Computed bulk modulus and Young's modulus of selected crystals that contain vanadium

This brief collects calculated values of bulk modulus and Young's modulus for 13 crystals that contain vanadium. All calculations were done with MACE-MPA-0 in MACE.

\begin{tabular}{lrr}
\hline
crystal & bulk modulus (GPa) & Young's modulus (GPa) \\
\hline
ScVSi2 (Pmma) & 109 & 42.48 \\
HfVH3 (Cmcm) & 139 & 80.86 \\
VIrSi2 (Pmc2\_1) & 174 & 103.46 \\
TiVGe2 (P4/mmm) & 128 & 126.12 \\
V2FeCoNi6Pd6 (I-42m) & 194 & 219.52 \\
VSnO4 (P-42\_1m) & 201 & 228.54 \\
TiNbV2Si8 (Pmm2) & 145 & 232.69 \\
HfVCrN3 (I4mm) & 216 & 234.57 \\
TiVN (P4/nmm) & 212 & 300.44 \\
V4CN3 (Pmmm) & 304 & 332.25 \\
Sc4VN5 (R-3m) & 213 & 365.92 \\
V2WC3 (I4/mmm) & 332 & 395.93 \\
VMo3N4 (P-3m1) & 406 & 489.11 \\
\hline
\end{tabular}

The bulk modulus ranges from 109 GPa for ScVSi2 to 406 GPa for VMo3N4. In most cases, a crystal whose Young's modulus is higher also has a higher bulk modulus. Compare TiNbV2Si8 with V2FeCoNi6Pd6: the Young's modulus is 232.69 GPa for TiNbV2Si8 and 219.52 GPa for V2FeCoNi6Pd6, so TiNbV2Si8 has the higher Young's modulus. Its bulk modulus, however, is lower, 145 GPa against 194 GPa. Of the crystals listed, 5 contain nitrogen. Their mean bulk modulus is 270 GPa, compared with 178 GPa for the others.

Calculations of this kind do not show whether all of these crystals can be made, and some of them exist only on paper.